We calculated the gap between filled and empty levels and maximum atomic spin moment of 10 bismuth-doped crystals with r2SCAN. The calculations were run in VASP. The results are in the table.

| crystal | crystal structure | defect | gap between filled and empty levels (eV) | max. spin moment of an atom (μB) |
|---|---|---|---|---|
| SnSiO4 | P2_1 | Bi-doped, cell of 24 atoms | 0.53 | 0.20 |
| CaCl2 | Pnnm | Bi-doped, cell of 24 atoms | 1.45 | 0.46 |
| KAuS | Cmcm | Bi-doped, cell of 24 atoms | 0.59 | 0.33 |
| CaSnO3 | R-3 | Bi-doped, cell of 40 atoms | 0.43 | 0.16 |
| YScSi2O7 | C2 | Bi-doped, cell of 33 atoms | 0.99 | 0.33 |
| GeS2 | Fdd2 | Bi-doped, cell of 36 atoms | 0.54 | 0.22 |
| Rb2MnS2 | Ibam | Bi-doped, cell of 30 atoms | 0.90 | 4.36 |
| BeCd3S4 | P-43m | Bi-doped, cell of 32 atoms | 0.00 | 0.29 |
| Zn3TeSeS | P3m1 | Bi-doped, cell of 36 atoms | 0.00 | 0.29 |
| Mg2HfGeO6 | R3 | Bi-doped, cell of 40 atoms | 0.49 | 0.18 |

Of all the crystals, Bi-doped Rb2MnS2 has the largest maximum atomic spin moment (4.36 μB). Bi-doped CaSnO3 has the smallest maximum atomic spin moment (0.16 μB). In most cases, a larger maximum atomic spin moment goes with a larger gap between filled and empty levels. There may be exceptions. The trend does not hold for Bi-doped BeCd3S4 and Bi-doped SnSiO4. Bi-doped BeCd3S4 has a maximum atomic spin moment of 0.29 μB and Bi-doped SnSiO4 one of 0.20 μB. Still, the gap between filled and empty levels of Bi-doped BeCd3S4 is smaller: 0.00 eV against 0.53 eV.